# Crystals of space group P4/mmm that contain oxygen: elastic constant C13 and bulk modulus

Below are 16 crystals of space group P4/mmm that contain oxygen with their elastic constant C13 and bulk modulus. Each value was computed in SevenNet 0.13.0 at the SevenNet-0 level.

```
crystal     C13 (GPa)  bulk modulus (GPa)
LaTiAl2O6         144              219.54
BaCaV2O6          132              146.49
SrCaV2O6          128              146.50
LaLuGa2O6         125              184.24
NaLaTi2O6         118              173.11
TiNbPb2O6         109              167.23
La2ScTiO6         108              155.36
Sr3Ru2SnO9        105              146.25
BaHf2SnO6          96              169.37
Ba3Hf2TaO9         93              160.67
ZrSnPb2O6          89              155.23
SrSn2PbO6          81              144.34
Ba2NbInO6          74              128.37
Sr3MgO4            50               84.91
NaPbO2             30               78.67
TiPbTeO2           20               87.60
```

A higher elastic constant C13 usually goes with a higher bulk modulus in this table. Compare BaCaV2O6 and BaHf2SnO6. BaCaV2O6 has the higher elastic constant C13, 132 GPa against 96 GPa. Its bulk modulus, 146.49 GPa, is still lower than the 169.37 GPa of BaHf2SnO6. The elastic constant C13 is highest for LaTiAl2O6 and lowest for TiPbTeO2. The two values are 144 GPa and 20 GPa. The 5 crystals that contain lead have a mean elastic constant C13 of 66 GPa. The rest average 107 GPa.